We calculated the band gaps of 7 crystals that contain lanthanum with AM05, using SIESTA. The table shows the results. The crystal structures had been relaxed with PBE before these calculations. The mean atomic mass is taken from the formula, so it is not an output of the calculations.

| crystal | structure | mean atomic mass (u) | band gap (eV) |
|---|---|---|---|
| La2TiO5 | Pnma | 51 | 3.3 |
| Li3LaCS | P3m1 | 34 | 1.6 |
| Li6LaYP4 | P2/m | 33 | 0.3 |
| Li6LaYAs4 | P2/m | 47 | 0.2 |
| LaFeTe3 | cubic perovskite | 116 | 0.0 |
| Li6LaYSb4 | P2/m | 63 | 0.0 |
| Li6LaYBi4 | P2/m | 92 | 0.0 |

The band gap and the mean atomic mass tend to move in opposite directions: a larger band gap usually goes with a lower mean atomic mass. La2TiO5 goes against this tendency: its band gap is larger than that of Li6LaYP4 (3.3 eV against 0.3 eV), yet its mean atomic mass is higher (51 u against 33 u). On average, the band gap is 0.1 eV for the 4 crystals that contain yttrium and 1.6 eV for the rest.